The following values of the effective hole mass, effective electron mass and mean nearest-neighbour distance refer to 8 crystals of space group P-3m1 and were obtained from WC calculations performed with SIESTA 5.4.2. The mean atomic mass in the table is not a result of the calculations but follows directly from the chemical formula.

| crystal | hole mass (mₑ) | electron mass (mₑ) | mean nearest-neighbour distance (Å) | mean atomic mass (u) |
|---|---|---|---|---|
| Sr2CaSe3 | 0.39 | 0.362 | 3.0299 | 75 |
| CsLi3S2 | 2.47 | 0.389 | 2.5025 | 36 |
| MgPb2Br6 | 1.36 | 0.498 | 2.9326 | 102 |
| CaMg2As2 | 0.23 | 0.342 | 2.7361 | 48 |
| MgNi2O3 | 1.38 | 1.084 | 2.0895 | 32 |
| Sr2CaTe3 | 0.31 | 0.307 | 3.2306 | 100 |
| YIn2N3 | 0.61 | 0.118 | 2.3714 | 60 |
| CaMg2Bi2 | 0.10 | 0.043 | 3.0088 | 101 |

Of all entries, the effective hole mass is largest for CsLi3S2 and smallest for CaMg2Bi2, the values being 2.47 mₑ and 0.10 mₑ respectively. The effective hole mass and the effective electron mass tend to increase together: where the effective hole mass is larger, the effective electron mass is mostly larger too. An exception is YIn2N3 compared with CaMg2As2: its effective hole mass is larger, 0.61 mₑ against 0.23 mₑ, yet its effective electron mass, 0.118 mₑ, is smaller than the 0.342 mₑ of CaMg2As2. A mean effective hole mass of 0.26 mₑ is found for the 4 entries that contain calcium, compared with 1.46 mₑ for the rest of the table.